The minimum optical phonon frequency and elastic constant C44 of crystals that contain silicon

We calculated the minimum optical phonon frequency and elastic constant C44 of 11 crystals that contain silicon. The calculations used rigid-ion Morse and were run in LAMMPS 22 Jul 2025.

| crystal | min. optical phonon at Γ (cm⁻¹) | C44 (GPa) |
|---|---|---|
| Zn4SiSnO8 (F-43m) | 113.2 | 82 |
| TiSiO4 (R-3m) | -174.8 | 28 |
| ZnSiO3 (R3c) | 169.2 | 50 |
| Ba2TiSiO6 (Fm-3m) | 123.5 | 157 |
| Mg4TiSiO8 (P3m1) | 69.7 | 53 |
| ZrSi2SnO8 (I-4m2) | 134.2 | 82 |
| Ba6SiSnO10 (I-42m) | 57.1 | 41 |
| TiSi2SnO8 (I-4m2) | 44.1 | 89 |
| Zn4SiGeO8 (I-4) | 108.7 | 69 |
| TiSiO4 (I-4) | 80.5 | 53 |
| Ca2SiGeO6 (Fm-3m) | -54.7 | 176 |

Across these crystals, the minimum optical phonon frequency says little about the elastic constant C44. The 3 crystals that contain zinc have a mean minimum optical phonon frequency of 130.4 cm⁻¹. The others have a mean of 34.9 cm⁻¹. The minimum optical phonon frequency is highest for ZnSiO3 (169.2 cm⁻¹) and lowest for TiSiO4 (R-3m) (-174.8 cm⁻¹). Imaginary phonon frequencies are shown in the table with a negative sign. Any such value means that this form of the structure is not stable.